We calculate the band gaps of 12 crystals that contain phosphorus with r2SCAN+D4, running the unnamed code, and collect the results in this table. All structures use geometries that r2SCAN relaxed beforehand. The mean atomic mass does not come from the calculations. It follows directly from the formula. Calculations of this kind cannot tell whether every crystal here can be made. Some of them exist only on paper.

| crystal | band gap (eV) | mean atomic mass (u) |
|---|---|---|
| Ga4As2PN (R3m) | 0.0 | 59 |
| AlGa2In2P5 (Cm) | 1.8 | 55 |
| Ga5As4P (Cm) | 1.2 | 68 |
| Al5As4P (Cm) | 1.8 | 47 |
| CuPN2 (I-42d) | 2.1 | 31 |
| Al2In2P3N (P3m1) | 0.0 | 49 |
| MgSiP2 (I-42d) | 1.6 | 29 |
| In5As4P (Cm) | 0.3 | 90 |
| Ga2In3As3P2 (R3m) | 0.3 | 77 |
| In3AsP2 (Imm2) | 0.7 | 80 |
| In4As2PN (R3m) | 0.0 | 82 |
| AlPO4 (I-4) | 6.5 | 20 |

The band gap declines at each step of the series Al5As4P 1.8 eV, Ga5As4P 1.2 eV, In5As4P 0.3 eV, in which one element descends its group. The data show a tendency for the mean atomic mass to fall as the band gap rises, so crystals with a larger band gap mostly show a lower mean atomic mass. The tendency does not hold for In3AsP2 and Al2In2P3N. Although In3AsP2 has a larger band gap (0.7 eV, against 0.0 eV for Al2In2P3N), its mean atomic mass of 80 u is higher than the 49 u of Al2In2P3N. One more exception comes from In5As4P and Ga4As2PN. Although In5As4P has the larger band gap, 0.3 eV compared with 0.0 eV, its mean atomic mass of 90 u is higher than the 59 u of Ga4As2PN. The mean band gap is 0.6 eV among the 7 crystals that contain arsenic and 2.4 eV among the others.